The table lists the substitution energy and density of states near the Fermi level of 13 boron-doped crystals, calculated with PBEsol in VASP 6.6.1.

```
crystal	crystal structure	defect	substitution energy (eV)	DOS within 0.4 eV of the Fermi level (states/eV per atom)
WGe2SnO8	Cmm2	B-doped, cell of 24 atoms	-0.42	0.222
Ta2NbC3	Immm	B-doped, cell of 30 atoms	0.09	0.327
TiTaC2	R-3m	B-doped, cell of 28 atoms	0.50	0.288
NbMoCN	P3m1	B-doped, cell of 36 atoms	0.60	0.338
Zr2CS	P6_3/mmc	B-doped, cell of 32 atoms	0.62	0.212
Si2GeSnC2	Imm2	B-doped, cell of 30 atoms	0.63	0.195
WSiC2	P3m1	B-doped, cell of 36 atoms	0.81	0.268
Si4Ge5Sn	R3m	B-doped, cell of 30 atoms	0.89	0.090
Hf2TlC	P6_3/mmc	B-doped, cell of 32 atoms	1.12	0.308
ScTaC2	R-3m	B-doped, cell of 28 atoms	1.12	0.193
TiC	rock salt	B-doped, cell of 32 atoms	1.16	0.174
ZrN	NiAs type	B-doped, +0.8% biaxial strain in the (0001) plane, cell of 36 atoms	3.28	0.283
NbO	Pm-3m	B-doped, cell of 24 atoms	6.11	0.337
```

Comparing the substitution energy with the density of states near the Fermi level across the table reveals no clear pattern.